# Calculated values of band gaps for a set of crystals of space group C2/m

We ran rev-vdW-DF2 calculations in CP2K for 10 crystals of space group C2/m, and the table shows the resulting band gaps. Before these calculations, the crystal structures had been relaxed with PBE+D3(BJ). No calculation was needed for the mean atomic mass, because it is set by the formula of each crystal.

```
crystal    mean atomic mass (u)  band gap (eV)
ReMoS4                    68.40          0.000
NbWSe4                    98.77          0.000
NbTe2                    116.04          0.000
Pt3SnSe8                 111.31          0.000
TaWSeS3                   89.99          0.000
ZrHf2Se6                 102.45          0.180
PtSnSe2S2                 89.31          0.249
As2Se3                    77.35          0.518
Zr2HfS6                   61.48          0.697
ZrHfS4                    66.33          0.732
```

Averaged over the 3 crystals that contain zirconium, the band gap is 0.536 eV. For the remaining crystals it is 0.110 eV. The mean atomic mass mostly runs against the band gap: when the band gap is larger, the mean atomic mass is usually lower. The trend does not hold for ZrHf2Se6 and ReMoS4. ZrHf2Se6 has a larger band gap than ReMoS4 (0.180 eV and 0.000 eV). Its mean atomic mass of 102.45 u is still higher than the 68.40 u of ReMoS4.